Crystals of the NiAs type: volume per atom and lattice parameter c

For 10 crystals of the NiAs type, the volume per atom and lattice parameter c were calculated with PET-OMat-S using UPET 0.3.1, and the results are given below.

```
crystal  volume per atom (Å³)  c (Å)
CaTe                     33.2   7.67
PbTe                     36.0   7.99
PdBi                     23.3   5.80
GaSe                     21.6   6.71
FeN                       8.0   4.84
YSb                      30.9   7.49
NiSi                     12.8   4.84
MnBi                     23.2   5.69
RuGe                     15.6   6.28
RhPb                     21.3   5.79
```

At 36.0 Å³, PbTe showed the largest volume per atom of the table. FeN showed the smallest volume per atom, at 8.0 Å³. As a tendency, the volume per atom was larger for crystals with a larger lattice parameter c. Against this tendency, the volume per atom of RuGe (15.6 Å³) was smaller than that of MnBi (23.2 Å³), even though its lattice parameter c was larger (6.28 Å against 5.69 Å).